Here we have 15 crystals that contain nitrogen, and for each one the table lists the effective electron mass, formation energy and mean nearest-neighbour distance, all calculated with PBE in the unnamed code. So keep in mind that some of these crystals exist only on paper. Calculations of this kind cannot say whether all of them can be made.

```
crystal,electron mass (mₑ),formation energy (eV/atom),mean nearest-neighbour distance (Å)
MgGeN2 (Pna2_1),0.239,-0.550,1.93
La4Te3N2 (Pnnm),0.661,-1.562,2.70
La4Se3N2 (Pnnm),1.079,-1.835,2.63
ScInN2 (Imma),0.128,-0.727,2.28
La4S3N2 (Pnnm),0.963,-1.932,2.58
Ge3N4 (P31c),0.237,-0.003,1.85
AlGa3In3BN8 (Cm),0.121,-0.183,1.89
Sc2AlN3 (C2/m),0.239,-1.569,2.15
Al3In2BN6 (Cm),0.231,-0.544,1.84
La4N2O3 (Pnnm),0.708,-2.384,2.41
YSc2GaN4 (I4/mmm),0.311,-1.256,2.19
Y2Sc3In3N8 (Cmm2),0.248,-0.962,2.28
Al3InN4 (P3m1),0.250,-0.906,1.93
SnH5CI3N2 (Amm2),0.307,-0.396,1.71
ZrSi5N8 (Pm),1.086,-0.990,1.76
```

Most of the time, the crystal with the larger effective electron mass is the one with the lower formation energy. Not every pair fits. With 0.307 mₑ, SnH5CI3N2 has a larger effective electron mass than Sc2AlN3 (0.239 mₑ), and still its formation energy of -0.396 eV/atom is higher than that of Sc2AlN3, -1.569 eV/atom. Similar effective electron mass doesn't mean similar formation energy, as Ge3N4 (0.237 mₑ) and Sc2AlN3 (0.239 mₑ) show with a formation energy of -0.003 eV/atom and -1.569 eV/atom respectively. On average, the 4 crystals that contain lanthanum come to an effective electron mass of 0.853 mₑ, while the remaining crystals average 0.309 mₑ. There is no simple group trend here. Moving one element down its column of the periodic table, the effective electron mass changes direction along the way: La4S3N2 0.963 mₑ, La4Se3N2 1.079 mₑ, La4Te3N2 0.661 mₑ.